This table gives calculated gap between filled and empty levels, distance to the site's neighbours and change in volume per atom for 8 sulfur-doped crystals that contain tellurium. All values come from r2SCAN calculations that we run in the unnamed plane-wave code.

| crystal | crystal structure | defect | gap between filled and empty levels (eV) | mean distance to neighbours (Å) | change in volume (%) |
|---|---|---|---|---|---|
| In3CuP2Te2 | P-4m2 | S-doped, cell of 32 atoms | 0.000 | 2.66 | 1.0 |
| In3AgP2Te2 | P-4m2 | S-doped, cell of 32 atoms | 0.000 | 2.67 | 1.0 |
| Pb4TeSe3 | Cmmm | S-doped, cell of 32 atoms | 0.576 | 3.04 | -1.7 |
| AuSbTe | C2/c | S-doped, cell of 36 atoms | 0.603 | 3.13 | -1.0 |
| Zn5CdTe6 | Cm | S-doped, cell of 24 atoms | 1.282 | 2.43 | -2.9 |
| Ni3TeO6 | R3 | S-doped, cell of 40 atoms | 1.407 | 1.72 | -2.7 |
| BaTe | rock salt | S-doped, cell of 32 atoms | 2.004 | 3.37 | -1.6 |
| Mg2AlAgTe4 | I-42m | S-doped, cell of 40 atoms | 2.268 | 2.49 | -1.9 |

The change in volume per atom and the gap between filled and empty levels mostly move in opposite directions: a larger change in volume per atom usually comes with a smaller gap between filled and empty levels. S-doped BaTe does not follow this trend. Its change in volume per atom is larger than that of S-doped Zn5CdTe6 (-1.6 % against -2.9 %), but its gap between filled and empty levels is larger (2.004 eV against 1.282 eV).